# Computed minimum direct gaps of crystals that contain lanthanum

The minimum direct gaps given here for 9 crystals that contain lanthanum were obtained by calculation, using HSE06 as implemented in VASP 6.6.1. Before these calculations, all structures were relaxed with a different method, PBE. The column with the mean atomic mass is derived from the formula of each crystal rather than calculated.

```
crystal    structure  minimum direct gap (eV)  mean atomic mass (u)
NaLaBiI       P4/mmm                      0.2                   124
LaTaPb2O6       C2/m                      3.2                    83
LaGaBi2O6         R3                      3.6                    72
LaAsO3        P2_1/m                      3.9                    52
La3NbO7         Cmcm                      4.4                    57
La2TiZnO6        R-3                      4.8                    49
KLaHf2O6        Amm2                      5.4                    63
LaYSc2O6         R32                      5.6                    41
LaBO3         P2_1/m                      6.5                    40
```

- The minimum direct gap and the mean atomic mass tend to run in opposite directions here: a larger minimum direct gap usually comes with a lower mean atomic mass.
- Not every pair follows the trend. KLaHf2O6, whose minimum direct gap is larger than that of LaAsO3 (5.4 eV versus 3.9 eV), has a mean atomic mass of 63 u, which is higher than the 52 u found for LaAsO3.
- The minimum direct gap ranges from 0.2 eV for NaLaBiI to 6.5 eV for LaBO3.